### Point defects in crystals that contain silicon and their calculated distance to the site's neighbours and change in volume per atom

The following table holds calculated values. It gives the distance to the site's neighbours and change in volume per atom for 13 point defects in crystals that contain silicon. The calculations used PET-OMat-S in UPET.

| crystal | crystal structure | defect | mean distance to neighbours (Å) | change in volume (%) |
|---|---|---|---|---|
| Hf5SiN8 | F-43m | 20% Al | 2.1436 | −4.209 |
| SiO2 | P6_322 | B-doped, cell of 36 atoms | 1.4625 | −3.661 |
| Si8GeC7 | Pm | 14.3% N | 1.9278 | −1.148 |
| Si | Cmcm | 1.67% Be | 2.2385 | −0.453 |
| Si3Ge5 | Pmm2 | As-doped, cell of 32 atoms | 2.5252 | 0.246 |
| SnSiO4 | Cmmm | 6.25% N, +3% biaxial strain in the (010) plane | 2.0760 | 0.368 |
| NiPd2PtSi2 | P-4m2 | Al-doped, cell of 24 atoms | 2.6749 | 0.595 |
| VSi2 | P6_422 | 11.1% Ti | 2.6188 | 1.156 |
| Y5Si3 | P6_3/mcm | Sn-doped, cell of 32 atoms | 3.2653 | 1.312 |
| Si3Ge4Sn | I2_12_12_1 | In-doped, cell of 32 atoms | 2.6108 | 1.862 |
| WSiC2 | P3m1 | 25% In | 2.2144 | 3.742 |
| SiGe7 | C2/m | 7.14% Sb | 2.6789 | 3.815 |
| PdPtSi2 | Pmc2_1 | 25% Sn, +2.4% biaxial strain in the (010) plane | 2.7962 | 6.100 |

Where the distance to the site's neighbours is larger, the change in volume per atom is usually larger too. Compare Al-doped NiPd2PtSi2 with WSiC2 with 25% In. The distance to the site's neighbours is larger for Al-doped NiPd2PtSi2 (2.6749 Å against 2.2144 Å). The change in volume per atom is smaller for Al-doped NiPd2PtSi2 (0.595 % against 3.742 %). This runs against the tendency. Si with 1.67% Be has a distance to the site's neighbours of 2.2385 Å, close to the 2.2144 Å of WSiC2 with 25% In. Its change in volume per atom of −0.453 % is clearly apart from the 3.742 % of WSiC2 with 25% In. The change in volume per atom ranges from −4.209 % for Hf5SiN8 with 20% Al to 6.100 % for PdPtSi2 with 25% Sn.